Listed here are 9 crystals that contain nitrogen together with their density and volume per atom, which were computed with HSE06 using the unnamed plane-wave code. The mean atomic mass listed in the table is not a result of the calculations but follows directly from the chemical formula.

```
crystal     structure  density (g/cm³)  mean atomic mass (u)  volume per atom (Å³)
AgTeCN            R3m              3.6                 65.37                 30.16
Sc2Al2InN5       C2/m              5.3                 32.87                 10.37
NbCuN2           R-3m              6.2                 46.12                 12.32
ZrTiN2         P4/mmm              6.5                 41.78                 10.74
Zr4CN2          I-4m2              6.9                 57.85                 14.02
TiV2MoN4         P3m1              7.0                 37.72                  8.98
NbN         rock salt              8.5                 53.46                 10.50
TaNb7N8         P-6m2              9.4                 58.96                 10.46
HfInN2         P4/mmm             10.8                 80.33                 12.32
```

The mean atomic mass and the volume per atom tend to rise together: where the mean atomic mass is higher, the volume per atom is mostly larger too. TaNb7N8 and NbCuN2 go against this: TaNb7N8 has the higher mean atomic mass of the two (58.96 u against 46.12 u), yet its volume per atom is smaller (10.46 Å³ against 12.32 Å³). Of all the crystals in the table, AgTeCN shows the largest volume per atom (30.16 Å³) and TiV2MoN4 the smallest (8.98 Å³).